Formation energy, density and volume per atom computed for crystals that contain nickel

The table below lists the formation energy, density and volume per atom of 10 crystals that contain nickel, calculated with optB88-vdW in SIESTA 5.4.2. The mean atomic mass column is derived from the formula of each crystal, not calculated. These results say nothing about whether each crystal can be made, and some of the crystals are known only from calculations.

```
crystal            mean atomic mass (u)  formation energy (eV/atom)  density (g/cm³)  volume per atom (Å³)
NiSi (Pnma)                        43.4                      -0.425            5.783                 12.46
Ni4Si3Ge (P2_1)                    49.0                      -0.368            6.333                 12.84
ZrNbNi4Si4 (Cmmm)                  53.1                      -0.620            6.506                 13.56
CoNiPd2Si4 (P4mm)                  55.4                      -0.319            6.885                 13.35
NiGe (CsCl type)                   65.7                       0.060            8.178                 13.33
Ni3Sn4 (C2/m)                      93.0                      -0.118            8.286                 18.63
Ni3Pd2PtSi3 (Pm)                   74.3                      -0.494            9.222                 13.37
NiPtSiGe (Pm)                      88.6                      -0.386            9.797                 15.02
NiPdPt2Ge4 (P2_1)                 105.7                      -0.326           10.685                 16.43
NiBi (NiAs type)                  133.8                       0.191           11.142                 19.95
```

In general, the higher the mean atomic mass, the higher the density, although the trend is not strict. The trend does not hold for every pair. Ni3Sn4 has the higher mean atomic mass (93.0 u against 74.3 u), yet its density is lower than that of Ni3Pd2PtSi3 (8.286 g/cm³ against 9.222 g/cm³). The heavier atoms of Ni3Sn4 would raise its density, but its volume per atom of 18.63 Å³, compared with 13.37 Å³ for Ni3Pd2PtSi3, lowers it by more. Hence Ni3Sn4 is the less dense of the two. The density ranges from 5.783 g/cm³ for NiSi to 11.142 g/cm³ for NiBi. For the 3 entries that contain platinum, the density averages 9.901 g/cm³. For all other entries it averages 7.588 g/cm³.